**Computed density and refractive index for crystals of space group P3m1**

For 10 crystals of space group P3m1, the density and refractive index come from calculations with PBEsol in Quantum ESPRESSO. The table collects them.

<table>
<tr><th>crystal</th><th>density (g/cm³)</th><th>long-wavelength refractive index</th></tr>
<tr><td>AlBN2</td><td>3.32</td><td>2.22</td></tr>
<tr><td>GaAlN2</td><td>4.74</td><td>2.27</td></tr>
<tr><td>YAl2N3</td><td>4.01</td><td>2.48</td></tr>
<tr><td>MgZnCdS3</td><td>3.73</td><td>2.33</td></tr>
<tr><td>MgZn3S4</td><td>3.63</td><td>2.35</td></tr>
<tr><td>Al2InAsP2</td><td>3.71</td><td>3.10</td></tr>
<tr><td>AlGa2P3</td><td>3.55</td><td>3.15</td></tr>
<tr><td>Sc2AlInN4</td><td>4.44</td><td>2.54</td></tr>
<tr><td>ScGaInN3</td><td>6.82</td><td>3.07</td></tr>
<tr><td>GeC</td><td>5.91</td><td>2.83</td></tr>
</table>

At the top of the range in density is ScGaInN3, with 6.82 g/cm³. At the bottom is AlBN2, with 3.32 g/cm³. In this table, the refractive index and the density show no clear relation.

Of the crystals in the table, 6 contain aluminium. They average 3.96 g/cm³ in density. The remaining crystals average 5.02 g/cm³. Al2InAsP2 and ScGaInN3 have nearly the same refractive index, 3.10 and 3.07. Their densities differ clearly, with 3.71 g/cm³ against 6.82 g/cm³.